The table lists the formation energy and mean nearest-neighbour distance of 8 crystals of three elements, calculated with r2SCAN in VASP 6.6.1. Unlike the other columns, the mean atomic mass was obtained from the formula alone.

| crystal | structure | formation energy (eV/atom) | mean atomic mass (u) | mean nearest-neighbour distance (Å) |
|---|---|---|---|---|
| Au4NCl | I-4m2 | 0.55 | 139.6 | 2.2108 |
| LaY2Cd3 | P-3m1 | -0.39 | 109.0 | 3.2253 |
| Si22SnC | P1 | 0.07 | 31.2 | 2.2614 |
| CsNaAu2 | P4/mmm | -0.29 | 137.5 | 3.1550 |
| Hf2Nb3C5 | R-3m | -0.92 | 69.6 | 2.2595 |
| Zr3TiN4 | I4/mmm | -1.94 | 47.2 | 2.2446 |
| TiNb5N6 | Cmmm | -1.30 | 49.7 | 2.1598 |
| Cr3GaN | Pm-3m | -0.11 | 47.9 | 2.0592 |

At 3.2253 Å, LaY2Cd3 showed the largest mean nearest-neighbour distance of the table. Cr3GaN showed the smallest mean nearest-neighbour distance, at 2.0592 Å. Comparing mean atomic mass with mean nearest-neighbour distance for these crystals gave no clear tendency in either direction. Although Au4NCl and CsNaAu2 were nearly matched in mean atomic mass (139.6 u against 137.5 u), the mean nearest-neighbour distance came out at 2.2108 Å for Au4NCl and 3.1550 Å for CsNaAu2.